# Change in volume per atom and distance to the site's neighbours of point defects in crystals that contain oxygen

Calculated values, PET-OMat-S in UPET: change in volume per atom and distance to the site's neighbours for 11 point defects in crystals that contain oxygen, one row per crystal.

```
crystal,crystal structure,defect,change in volume (%),mean distance to neighbours (Å)
Nb2O5,C2/c,"Ge-doped, cell of 28 atoms",4.953,2.33
Sc2O3,C2/m,"Pb-doped, cell of 30 atoms",3.211,2.33
Mg3ZnO4,Pm-3m,"Ag-doped, cell of 32 atoms",2.373,2.27
ZnSnO3,R32,25% Ag,3.076,2.23
MgZnCdO3,P3m1,"Li-doped, cell of 24 atoms",-0.793,2.21
ZrHf3O8,Pmm2,12.5% N,1.044,2.11
Li2TaNbO6,R-3,"Sn-doped, cell of 40 atoms",0.620,2.07
HfTi3O8,P-4m2,16.7% Nb,2.113,2.02
MgZnSn2O6,R3,"Al-doped, cell of 40 atoms",-1.681,1.94
LiNiO2,I4_1/amd,12.5% Ge,1.019,1.93
HfO2,P4_2/nmc,25% Fe,-1.398,1.91
```

Crystals with a larger change in volume per atom mostly have a larger distance to the site's neighbours as well, though not in every case. One exception is HfTi3O8 with 16.7% Nb: its change in volume per atom is larger than that of Li-doped MgZnCdO3 (2.113 % against -0.793 %), yet its distance to the site's neighbours is smaller (2.02 Å against 2.21 Å). Mean distance to the site's neighbours: 2.01 Å over the 3 crystals that contain hafnium, 2.16 Å over all others.